## The lattice parameter a and density of crystals of space group Pc that contain sulfur

The 10 crystals of space group Pc that contain sulfur in the table below are compared by their lattice parameter a and density. Every entry is a calculated value, obtained with PBEsol as implemented in GPAW.

```
crystal        a (Å)  density (g/cm³)
ZrSnTeSeS2    7.5961             5.15
Ga2Cu2Te3S    7.1265             5.77
Li2MgSnSe2S2  6.5644             3.30
Ga2Cu2SeS3    6.5514             4.74
Li2MnSnS4     6.4037             3.03
Ru2SnSeS2     6.1232             7.39
ZrHfS4        5.9949             5.71
Cu3PS4        5.9618             4.15
TiSnS4        5.9371             4.29
HfVS4         5.8538             5.66
```

- Of all the entries, ZrSnTeSeS2 shows the largest lattice parameter a and HfVS4 the smallest: 7.5961 Å against 5.8538 Å.
- No consistent connection between lattice parameter a and density can be read from these values.
- Averaged over the 4 crystals that contain selenium, the lattice parameter a is 6.7088 Å. For the remainder, the average is 6.2130 Å.